Listed below are 10 crystals that contain copper with their density, Fermi velocity and volume per atom. All values were calculated with LDA in CP2K 2026.2.

| crystal | structure | density (g/cm³) | mean Fermi velocity (×10⁵ m/s) | volume per atom (Å³) |
|---|---|---|---|---|
| MgCuPCl | R3m | 3.478 | 6.51 | 18.41 |
| CuS | zinc blende | 4.806 | 5.36 | 16.52 |
| Cu2C | antifluorite | 7.933 | 7.04 | 9.71 |
| YCu | CsCl type | 6.558 | 5.90 | 19.30 |
| ZnCu | CsCl type | 8.915 | 13.92 | 12.01 |
| NiCu | R-3m | 9.667 | 3.65 | 10.50 |
| CuBiSe2 | R3m | 7.033 | 4.68 | 25.41 |
| Al2CuAg | P4mm | 6.447 | 8.79 | 14.51 |
| ScCu3 | I4/mmm | 7.392 | 4.98 | 13.23 |
| Al3Cu | Cmmm | 4.224 | 10.48 | 14.20 |

When the crystals are compared by density and by Fermi velocity, no clear connection between the two is found. The Fermi velocity ranges from 3.65 ×10⁵ m/s for NiCu to 13.92 ×10⁵ m/s for ZnCu.